Mean nearest-neighbour distance and surface energy of films with (001) faces

The table lists 16 films with (001) faces with their mean nearest-neighbour distance and surface energy. All values were calculated with PET-OMat-S in UPET.

| crystal | crystal structure | film | mean nearest-neighbour distance (Å) | surface energy (J/m²) |
|---|---|---|---|---|
| TiN(001) | rock salt | 14.6 Å | 2.0844 | 1.101 |
| Ti2C(001) | Fd-3m | 4.3 Å | 2.0959 | 1.774 |
| Co2P(001) | Pnma | 9.8 Å | 2.1852 | 1.816 |
| FeSi(001) | P2_13 | 15.6 Å | 2.2854 | 2.222 |
| NiGe(001) | Pnma | 11.7 Å | 2.3669 | 1.244 |
| Ru2SiGe(001) | P2_1 | 14.5 Å | 2.4114 | 2.033 |
| NiCu(001) | C2/m | 11.5 Å | 2.4463 | 2.172 |
| Ni2Cu3(001) | C2/m | 12.0 Å | 2.4608 | 2.396 |
| RhGe(001) | Pnma | 13.0 Å | 2.4659 | 1.382 |
| MnAl2ReSn2(001) | P-4m2 | 12.2 Å | 2.6649 | 0.734 |
| ScSe(001) | rock salt | 13.5 Å | 2.6965 | 0.232 |
| YP(001) | rock salt | 11.2 Å | 2.7911 | 0.725 |
| CaMgSi(001) | Pnma | 16.5 Å | 2.8121 | 0.817 |
| ZrTe(001) | Pnma | 10.5 Å | 2.8781 | 0.883 |
| SnSe(001) | rock salt | 9.1 Å | 2.9274 | 0.180 |
| In(001) | I4/mmm | 11.2 Å | 3.3594 | 0.368 |

The largest mean nearest-neighbour distance belongs to In(001), with 3.3594 Å. The smallest mean nearest-neighbour distance belongs to TiN(001), with 2.0844 Å. Crystals with a larger mean nearest-neighbour distance tend to have a lower surface energy. The rule is not strict. Ni2Cu3(001) is an exception. Its mean nearest-neighbour distance is larger than that of TiN(001) (2.4608 Å against 2.0844 Å). Yet its surface energy is higher: 2.396 J/m² against 1.101 J/m².